The table lists the formation energy and mean nearest-neighbour distance of 13 crystals that contain antimony, which I calculated with PBE in CP2K. I list the mean atomic mass for reference. It comes from the formula, not from the calculations.

| crystal | structure | formation energy (eV/atom) | mean atomic mass (u) | mean nearest-neighbour distance (Å) |
|---|---|---|---|---|
| In3Ag3BiSb | Pm | 0.0498 | 124.9 | 2.8882 |
| PbSb2O6 | P-31m | −1.1722 | 60.7 | 2.1214 |
| Zr2Co2BiSb | R3m | −0.5242 | 105.2 | 2.6351 |
| Sc2Ga2SbAsP2 | Pmm2 | −0.5085 | 61.0 | 2.5154 |
| AlGa2Sb3 | P3m1 | −0.1683 | 88.6 | 2.6985 |
| GeSb2Te4 | R-3m | −0.0014 | 118.1 | 3.0355 |
| CsSb2S4 | P-1 | −0.5092 | 72.1 | 2.5751 |
| Ga2In2Sb2AsP | Pm | −0.1774 | 89.8 | 2.5789 |
| Li6SbPTe8 | Amm2 | −0.4453 | 75.9 | 2.7473 |
| GaGeSbS4 | I-4m2 | −0.1881 | 56.1 | 2.5716 |
| Al3GaSb4 | P-43m | −0.1846 | 79.7 | 2.7024 |
| Li2PtSb | F-43m | −0.6168 | 82.7 | 2.7668 |
| Al4Sb3As | R3m | −0.2435 | 68.5 | 2.6170 |

As a tendency, I see a higher mean atomic mass in the crystals whose mean nearest-neighbour distance is larger. This does not hold for Li6SbPTe8 and Ga2In2Sb2AsP. With 2.7473 Å against 2.5789 Å, Li6SbPTe8 has the larger mean nearest-neighbour distance, yet its mean atomic mass is lower: 75.9 u against 89.8 u. Ga2In2Sb2AsP and GaGeSbS4 have nearly the same mean nearest-neighbour distance (2.5789 Å and 2.5716 Å) but clearly different mean atomic masses (89.8 u and 56.1 u). GeSb2Te4 has the largest mean nearest-neighbour distance in the table (3.0355 Å), and PbSb2O6 has the smallest mean nearest-neighbour distance (2.1214 Å).